The following table gives calculated values of entropy at 298 K, Poisson's ratio and mean nearest-neighbour distance for 10 crystals of space group P-3m1. The calculations were carried out in UPET 0.3.1 at the PET-OMAD-S level.

```
crystal   entropy at 298 K (J/(K·mol of atoms))  Poisson's ratio  mean nearest-neighbour distance (Å)
Hf2TiC2N                                  17.86           0.2048                                2.227
BaMg2P2                                   29.62           0.2182                                2.749
Ti2TaC2N                                  16.00           0.2355                                2.144
MgPb2S3                                   38.36           0.2381                                2.786
TiAl                                      27.71           0.2406                                2.786
YAl2Si2                                   26.16           0.2983                                2.578
Y3CuAu2                                   47.93           0.3283                                2.994
CdPb2S3                                   43.41           0.3337                                2.833
Sc2AlNi3                                  32.22           0.3408                                2.580
AlAg                                      35.73           0.4084                                2.739
```

The mean nearest-neighbour distance and the entropy at 298 K broadly rise together: crystals whose mean nearest-neighbour distance is larger usually also have a higher entropy at 298 K. An exception to the trend appears when TiAl is compared with AlAg. The mean nearest-neighbour distance of TiAl, 2.786 Å, is larger than that of AlAg, 2.739 Å, and still its entropy at 298 K is lower, 27.71 J/(K·mol of atoms) against 35.73 J/(K·mol of atoms). The calculated entropy at 298 K reaches its largest value for Y3CuAu2, namely 47.93 J/(K·mol of atoms), and its smallest for Ti2TaC2N, namely 16.00 J/(K·mol of atoms). The 3 crystals that contain titanium have a mean entropy at 298 K of 20.52 J/(K·mol of atoms), while the remaining crystals average 36.20 J/(K·mol of atoms).